In this experiment the outward shift of the neighbours, defect formation energy and maximum shift of a host atom of 12 point defects in crystals that contain germanium were computed with PBEsol, and GPAW was used for all runs. The table collects the results.

```
crystal    crystal structure                                                                                defect  mean outward shift of neighbours (Å)  defect formation energy (eV)  max. shift of a host atom (Å)
SiGe2                   C2/m                                  Si vacancy (next to 2 Ge and 2 Si), cell of 35 atoms                                -0.529                         2.446                          1.979
SiGe                   I-4m2  Si vacancy (next to 4 Si), −0.8% biaxial strain in the (001) plane, cell of 29 atoms                                -0.470                         3.250                          0.480
Si7Ge5                  P3m1                                            Ge vacancy (site 4 of 5), cell of 35 atoms                                -0.439                         3.141                          0.667
Ge3Sn                  P-4m2                                  Ge vacancy (next to 2 Ge and 2 Sn), cell of 31 atoms                                -0.401                         1.714                          0.546
SrGe2              CdI2 type                                                          Ge vacancy, cell of 26 atoms                                -0.397                         1.256                          0.440
Si3Ge                     R3                                            Si vacancy (site 3 of 5), cell of 23 atoms                                -0.370                         3.351                          0.441
Ge                  I4_1/amd                   Ge vacancy, +1% biaxial strain in the (001) plane, cell of 31 atoms                                -0.368                         2.585                          0.374
SiGe3                 P2_1/m     Ge vacancy (site 1 of 3), +2% biaxial strain in the (001) plane, cell of 31 atoms                                -0.323                         2.574                          0.680
SiGeO4               P-42_1m                                   O vacancy (next to 1 Ge and 2 Si), cell of 23 atoms                                -0.044                         5.110                          0.436
GeSiC2                  P3m1                                            C vacancy (next to 4 Ge), cell of 31 atoms                                -0.032                         1.805                          0.061
Ti2SiGe                 Pmmm                                                   Si-on-Ge antisite, cell of 32 atoms                                -0.032                        -0.189                          0.078
Ge4Te2SeS                 Pm          Te-on-Se antisite, −1.5% biaxial strain in the (010) plane, cell of 32 atoms                                 0.077                         0.363                          0.147
```

No crystal here exceeds the Te-on-Se antisite in Ge4Te2SeS in outward shift of the neighbours, which reaches 0.077 Å, and none falls below the Si vacancy in SiGe2, which comes to -0.529 Å. As a rule, where the outward shift of the neighbours is larger, the maximum shift of a host atom is smaller. The outward shift of the neighbours of the Ge vacancy in SiGe3 is larger than that of the Si vacancy in SiGe, -0.323 Å compared with -0.470 Å, and still its maximum shift of a host atom is larger: 0.680 Å for the Ge vacancy in SiGe3, 0.480 Å for the Si vacancy in SiGe.